The table below lists the mean nearest-neighbour distance, heat capacity at 300 K, entropy at 298 K and longitudinal speed of sound of 12 elemental crystals. I calculated all values with LDA in Quantum ESPRESSO.

```
crystal        mean nearest-neighbour distance (Å)  isobaric heat capacity at 300 K (J/(K·mol of atoms))  entropy at 298 K (J/(K·mol of atoms))  longitudinal speed of sound (km/s)
C (diamond)                                 1.5294                                                     6                                   2.26                                18.1
Ge (P4_2/mnm)                               2.4318                                                    23                                  32.64                                 4.8
Mo (bcc)                                    2.6933                                                    24                                  28.60                                 6.7
Pb (fcc)                                    3.4455                                                    26                                  61.56                                 2.4
Nb (bcc)                                    2.8115                                                    25                                  35.20                                 4.9
Al (fcc)                                    2.8181                                                    24                                  26.87                                 6.8
V (bcc)                                     2.5347                                                    25                                  29.94                                 6.0
Mg (hcp)                                    3.1231                                                    24                                  31.29                                 6.0
Si (diamond)                                2.3385                                                    20                                  19.36                                 8.7
Ir (fcc)                                    2.6955                                                    25                                  34.56                                 5.7
Au (fcc)                                    2.8593                                                    26                                  46.92                                 3.4
Ge (diamond)                                2.4331                                                    23                                  31.99                                 5.1
```

- The highest longitudinal speed of sound in the table belongs to C, at 18.1 km/s, and the lowest to Pb, at 2.4 km/s.
- Crystals with a higher longitudinal speed of sound mostly turn out to have a lower entropy at 298 K.
- The rule does not hold for Nb compared with Ge (P4_2/mnm). Its longitudinal speed of sound is higher (4.9 km/s versus 4.8 km/s), but its entropy at 298 K is higher (35.20 J/(K·mol of atoms) versus 32.64 J/(K·mol of atoms)).